The following table summarizes the electron affinity, ionisation energy and band gap of 9 films that contain selenium, as calculated with GPAW 26.7.0 at the PBE0@PBE level. All calculations were performed on geometries previously relaxed with PBE.

| crystal | crystal structure | film | electron affinity (eV) | ionisation energy (eV) | band gap (eV) |
|---|---|---|---|---|---|
| PbSe(001) | rock salt | 9.3 Å | 3.31 | 5.2 | 1.872 |
| SnPbTeSe(11-20) | R3m | 4.5 Å | 3.06 | 5.4 | 2.360 |
| SnPbSeS(11-20) | R3m | 4.3 Å | 2.86 | 5.5 | 2.631 |
| ZrCdSeC(11-20) | P3m1 | 4.0 Å | 2.09 | 5.0 | 2.864 |
| CdPbSeS(11-20) | R3m | 6.3 Å | 3.24 | 6.3 | 3.058 |
| Na3PSe4(001) | P-42_1c | 11.2 Å | 3.28 | 6.5 | 3.206 |
| NaLaSeO(11-20) | R3m | 16.0 Å | 1.67 | 4.9 | 3.246 |
| LiInSe2(010) | Pna2_1 | 12.8 Å | 3.74 | 7.1 | 3.332 |
| BeCdTeSe(11-20) | P3m1 | 6.2 Å | 3.17 | 6.6 | 3.429 |

Among the crystals considered, LiInSe2(010) has the largest electron affinity, at 3.74 eV, while the smallest electron affinity, 1.67 eV, is obtained for NaLaSeO(11-20). A higher ionisation energy is generally accompanied by a larger electron affinity, although the trend is not strict. Contrary to this tendency, BeCdTeSe(11-20) has a higher ionisation energy than PbSe(001) (6.6 eV against 5.2 eV), while its electron affinity is smaller (3.17 eV against 3.31 eV).